## Calculated volume per atom and density for crystals of two elements

For 13 crystals of two elements we have calculated the volume per atom and density with PBE+MBD, and the runs were done in VASP 6.6.1. The results are tabulated below. No calculation was needed for the mean atomic mass, which is fixed by the formula.

```
crystal             volume per atom (Å³)  density (g/cm³)  mean atomic mass (u)
CoO (WC type)                        9.1              6.9                    37
SiC (P6_3mc)                        10.3              3.2                    20
CdO (rock salt)                     13.3              8.0                    64
MgS (rock salt)                     16.9              2.8                    28
PtS2 (CdI2 type)                    18.6              7.7                    86
ZnS (zinc blende)                   19.7              4.1                    49
ZnS (wurtzite)                      19.7              4.1                    49
Mg3Sb2 (P-3m1)                      25.2              4.2                    63
AlCl (rock salt)                    26.8              1.9                    31
WCl6 (R-3)                          27.1              3.5                    57
InAs (zinc blende)                  28.8              5.5                    95
HgSe (zinc blende)                  30.0              7.7                   140
HgTe (zinc blende)                  35.9              7.6                   164
```

Of the crystals listed, HgTe has the largest volume per atom, at 35.9 Å³, whilst CoO has the smallest, at 9.1 Å³. There is a general tendency in the table for a higher mean atomic mass to go with a larger volume per atom, although it does not hold for every pair. Compare CdO and AlCl. Although CdO has the higher mean atomic mass (64 u, with 31 u for AlCl), its volume per atom is smaller, at 13.3 Å³ against 26.8 Å³.